**Calculated band gap, lattice parameter a and density of crystals of space group P-3m1 that contain phosphorus**

Consider the 7 crystals of space group P-3m1 that contain phosphorus in the table below, whose band gap, lattice parameter a and density have been obtained from LDA calculations run in SIESTA. Note that the column for the mean atomic mass comes from the formula alone and not from the calculations.

```
crystal  mean atomic mass (u)  band gap (eV)  a (Å)  density (g/cm³)
BaMg2P2                  49.6          1.075  4.330             3.41
SrZn2P2                  56.1          0.738  4.020             4.79
CaZn2P2                  46.6          0.722  3.956             4.30
Ca3P2                    36.4          0.594  4.735             2.51
ZrCu2P2                  56.1          0.000  3.749             6.30
GaIn2P3                  65.4          0.000  3.773             5.74
P3Se2S                   47.2          0.000  3.711             4.40
```

There is a general tendency for the lattice parameter a to be larger in crystals whose band gap is larger, even if not every pair follows it. A case that runs against it is SrZn2P2, whose band gap of 0.738 eV exceeds the 0.594 eV of Ca3P2, while its lattice parameter a of 4.020 Å is smaller than the value for Ca3P2, 4.735 Å.

As a rule, LDA gives band gaps that are smaller than those found by measurement.